Band gaps of crystals that contain bismuth

We now look at 10 crystals that contain bismuth. Their band gaps, as given below, come from PBE calculations carried out in GPAW. Before these calculations, the structures were relaxed with a different method, PBEsol. Unlike the other columns, the mean atomic mass needs no calculation of the crystal. The formula fixes it.

| crystal | structure | band gap (eV) | mean atomic mass (u) |
|---|---|---|---|
| MnBi | NiAs type | 0.000 | 132 |
| BiSbSe3 | Cc | 0.256 | 114 |
| Al2In2Bi2AsP | Cmm2 | 0.000 | 101 |
| AlGa3Bi2SbP | Cm | 0.000 | 101 |
| LiGa3In3Bi | P4mm | 0.000 | 96 |
| Al2BiAs | P3m1 | 0.000 | 84 |
| Ag2BiSbS4 | C2/m | 0.171 | 84 |
| Ba2TaBiO6 | Fm-3m | 2.557 | 76 |
| BaLaBiCl8 | C2 | 3.220 | 70 |
| K2NbBiO6 | Fm-3m | 0.593 | 48 |

There is a general tendency for the mean atomic mass to be lower in crystals whose band gap is larger. An exception appears with BiSbSe3 and Al2BiAs. The mean atomic mass of BiSbSe3 is higher (114 u, against 84 u for Al2BiAs), even though BiSbSe3 has the larger band gap (0.256 eV, against 0.000 eV).